### Table of volume per atom and formation energy: crystals that contain phosphorus

Calculated values of volume per atom and formation energy follow for 14 crystals that contain phosphorus. Method: LDA. Program: GPAW. The mean atomic mass comes from the formula, not from the calculations.

```
crystal              volume per atom (Å³)  formation energy (eV/atom)  mean atomic mass (u)
GaTlAsP (R3m)                        24.2                       -0.07                    95
TaFeP (Pnma)                         12.1                       -1.04                    89
Ga2In2SbAs2P (Pmm2)                  25.4                       -0.20                    84
GaIn3As3P (Pmm2)                     25.3                       -0.23                    84
Cu3BiAs2P (P-6m2)                    23.3                        0.63                    83
Nb2AsP (Imm2)                        16.0                       -0.95                    73
Al2InAsP2 (Imm2)                     22.2                       -0.44                    51
AlGaAsP (Pmc2_1)                     21.2                       -0.43                    51
Al4As3P (P3m1)                       21.8                       -0.49                    45
SiGeP2 (P3m1)                        22.4                       -0.04                    41
Ga2BP3 (I-4m2)                       16.9                       -0.20                    41
Al2AsP (Pmc2_1)                      21.2                       -0.53                    40
AlPS4 (P-42c)                        22.2                       -0.67                    31
Al2GaPN2 (P3m1)                      13.5                       -0.73                    30
```

The volume per atom and the formation energy broadly rise together in this table. AlPS4 and Ga2BP3 are an exception. The volume per atom of AlPS4, 22.2 Å³, exceeds that of Ga2BP3, 16.9 Å³, yet the formation energy of AlPS4 is lower: -0.67 eV/atom against -0.20 eV/atom. At the top of the range in formation energy stands Cu3BiAs2P, with 0.63 eV/atom. At the bottom stands TaFeP, with -1.04 eV/atom.